Below are calculated distance to the site's neighbours and change in volume per atom for 9 point defects in crystals that contain actinium. Method: r2SCAN, program: unnamed code.

```
crystal,crystal structure,defect,mean distance to neighbours (Å),change in volume (%)
Ac2ZnPb,Heusler,"La-doped, cell of 32 atoms",3.4623,-0.7
AcCl3,P6_3/m,25% Sr,3.0577,-0.4
Ac4LiHgGe2,R-3m,"Mg-doped, cell of 32 atoms",3.4379,0.0
AcH2,fluorite,"F-doped, cell of 48 atoms",2.6064,0.2
Ac3In,P6_3/mmc,"Hf-doped, cell of 24 atoms",3.6632,-2.3
AcN,wurtzite,5.56% Si,2.9467,2.5
AcBa3,P6_3/mmc,"Sr-doped, cell of 24 atoms",4.3208,-0.6
Ac,fcc,6.25% Cs,4.2076,2.6
Ac2BrClO2,P4mm,"S-doped, cell of 24 atoms",3.6382,0.7
```

Ac with 6.25% Cs has the largest change in volume per atom in the table at 2.6 %, and Hf-doped Ac3In the smallest at -2.3 %. Within this table, knowing the change in volume per atom doesn't help much in guessing the distance to the site's neighbours.